### Results for band gap and effective hole mass of crystals that contain caesium

Below, 10 crystals that contain caesium are listed together with their band gap and effective hole mass, which were obtained from PBE calculations in CP2K 2026.2. Relaxation of the crystal structures was carried out earlier with PBEsol. Unlike the other columns, the mean atomic mass follows directly from the formula.

| crystal | mean atomic mass (u) | band gap (eV) | hole mass (mₑ) |
|---|---|---|---|
| CsRbO2 (Pmmn) | 62.59 | 1.817 | 2.79 |
| Cs4SnPb3F12 (Im-3m) | 75.00 | 2.187 | 0.30 |
| CsRbPb2Br6 (P4/mmm) | 111.22 | 1.668 | 0.15 |
| Cs3Bi7Se12 (Cm) | 127.69 | 0.596 | 0.30 |
| CsRbPb2I6 (P4/mmm) | 139.42 | 1.169 | 0.11 |
| CsTlGe2Cl6 (P4/mmm) | 69.53 | 0.612 | 0.06 |
| CsLiTaNbO6 (R3m) | 50.97 | 2.574 | 1.64 |
| CsInS3 (P2_1/c) | 68.78 | 2.054 | 1.86 |
| Cs2SnPbI6 (P4/m) | 135.31 | 0.741 | 0.11 |
| Cs2GePbI2Br4 (I4/mmm) | 111.91 | 0.623 | 0.06 |

A tendency is seen for the band gap to rise with the effective hole mass: a larger effective hole mass mostly goes with a larger band gap. This tendency is not followed by Cs3Bi7Se12 and CsRbPb2I6. Although Cs3Bi7Se12 has the larger effective hole mass (0.30 mₑ, compared with 0.11 mₑ for CsRbPb2I6), its band gap of 0.596 eV is smaller than the 1.169 eV of CsRbPb2I6.

Calculated with PBE, band gaps usually come out smaller than measured ones.